Density of states near the Fermi level, mean nearest-neighbour distance and band gap computed for a set of films with (100) faces that contain arsenic

The table lists the density of states near the Fermi level, mean nearest-neighbour distance and band gap of 7 films with (100) faces that contain arsenic, calculated with PBE in the unnamed plane-wave code.

```
crystal          crystal structure                     film  DOS within 0.2 eV of the Fermi level (states/eV per atom)  mean nearest-neighbour distance (Å)  band gap (eV)
WAs2(100)                     C2/m                   16.0 Å                                                        0.6                               2.5730           0.00
FeMoAs2(100)                Pmn2_1                    8.4 Å                                                        0.8                               2.4102           0.00
AlFe6AsN2(100)               I-42m                    5.2 Å                                                        1.0                               1.9252           0.00
TaNbAsP(100)                  Imm2                   10.1 Å                                                        0.6                               2.5086           0.00
Ta2AsP(100)                   Imm2                   10.1 Å                                                        0.4                               2.5083           0.00
Mn2AlAs(100)                  P2_1                    9.4 Å                                                        0.7                               2.4267           0.00
Mn4Al2SbAs(100)                  –  10 Å, As at the surface                                                        0.7                               2.5397           0.00
```

In general, the mean nearest-neighbour distance is smaller where the density of states near the Fermi level is higher. The tendency does not hold for Mn4Al2SbAs(100) and Ta2AsP(100). Although Mn4Al2SbAs(100) has a higher density of states near the Fermi level, 0.7 states/eV per atom against 0.4 states/eV per atom, its mean nearest-neighbour distance of 2.5397 Å is larger than the 2.5083 Å of Ta2AsP(100). WAs2(100) has the largest mean nearest-neighbour distance in the set, 2.5730 Å, while AlFe6AsN2(100) has the smallest mean nearest-neighbour distance, 1.9252 Å.